Computed band gap, mean nearest-neighbour distance and density for crystals of space group Fm-3m

Below are 7 crystals of space group Fm-3m with their band gap, mean nearest-neighbour distance and density, each calculated with PBEsol using Quantum ESPRESSO.

| crystal | band gap (eV) | mean nearest-neighbour distance (Å) | density (g/cm³) |
|---|---|---|---|
| Sr2TiFeO6 | 0.00 | 2.04 | 5.63 |
| Cu7W | 0.00 | 2.57 | 10.85 |
| AlPb2PS6 | 0.00 | 2.47 | 5.64 |
| Cu3Sn | 0.00 | 2.62 | 9.24 |
| Na3P | 0.63 | 3.00 | 2.00 |
| BaTi2PbO6 | 1.86 | 2.14 | 7.23 |
| Ba2NaIO6 | 2.39 | 2.14 | 5.97 |

Of all entries, Na3P has the largest mean nearest-neighbour distance (3.00 Å) and Sr2TiFeO6 the smallest mean nearest-neighbour distance (2.04 Å). Knowing the band gap of a crystal here says little about its mean nearest-neighbour distance.